For 8 crystals of space group R-3 that contain oxygen, the minimum direct gap, birefringence and refractive index below were computed with r2SCAN+D3(BJ) using the unnamed code. The crystal structures were relaxed beforehand with r2SCAN. Mean atomic mass comes from the formula, not from the calculations.

```
crystal	minimum direct gap (eV)	birefringence, extraordinary less ordinary index	mean atomic mass (u)	long-wavelength refractive index
MgHfO3	5.6	-0.136	50.16	1.93
Al3InO6	4.7	-0.098	29.18	1.80
HfZnO3	4.9	-0.121	58.37	2.08
ZnGeO3	3.4	-0.043	37.20	2.00
Al3GaO6	5.8	-0.073	24.67	1.78
ScAl3O6	5.8	-0.114	22.19	1.82
SrHfO3	5.3	-0.089	62.82	1.90
HfCdO3	3.7	-0.082	67.78	2.07
```

Crystals with a higher refractive index mostly have a higher mean atomic mass as well. Compare ZnGeO3 and SrHfO3: the refractive index is 2.00 against 1.90, so higher for ZnGeO3, but the mean atomic mass of ZnGeO3, 37.20 u, is lower than the 62.82 u of SrHfO3. Averaged over the 3 crystals that contain aluminium, the refractive index is 1.80, against 2.00 for the remainder. The refractive index ranges from 1.78 for Al3GaO6 to 2.08 for HfZnO3.